## How films with (11-20) faces that contain lead compare in surface energy, mean nearest-neighbour distance and density of states near the Fermi level

For 8 films with (11-20) faces that contain lead, we calculate the surface energy, mean nearest-neighbour distance and density of states near the Fermi level with PBE, running the calculations in VASP 6.6.1, and collect the results in the table below.

```
crystal            crystal structure   film  surface energy (J/m²)  mean nearest-neighbour distance (Å)  DOS within 0.2 eV of the Fermi level (states/eV per atom)
InPbTe2(11-20)                  R-3m  9.0 Å                   0.18                                 3.01                                                       0.22
GeSn2Pb(11-20)                  P3m1  6.9 Å                   0.23                                 2.91                                                       0.35
InPb(11-20)                     R-3m  7.0 Å                   0.33                                 3.28                                                       0.57
MgPb(11-20)                     R-3m  8.9 Å                   0.50                                 3.11                                                       0.53
Si2Pb(11-20)                    P3m1  6.3 Å                   0.53                                 2.53                                                       0.32
Sr2Ag2PbAs(11-20)              P-6m2  4.7 Å                   0.59                                 2.89                                                       1.00
Si4GePb(11-20)                  P3m1  4.1 Å                   0.76                                 2.42                                                       0.53
GaIr2Pb(11-20)                 P-6m2  5.9 Å                   1.19                                 2.58                                                       1.07
```

Between InPbTe2(11-20), at 0.22 states/eV per atom, and GaIr2Pb(11-20), at 1.07 states/eV per atom, lie the densities of states near the Fermi level of all the other crystals. Where the density of states near the Fermi level is higher, the surface energy tends to be higher too. With a density of states near the Fermi level of 0.57 states/eV per atom, InPb(11-20) outranks Si2Pb(11-20) at 0.32 states/eV per atom. Its surface energy, however, comes out lower: 0.33 J/m² for InPb(11-20) against 0.53 J/m² for Si2Pb(11-20).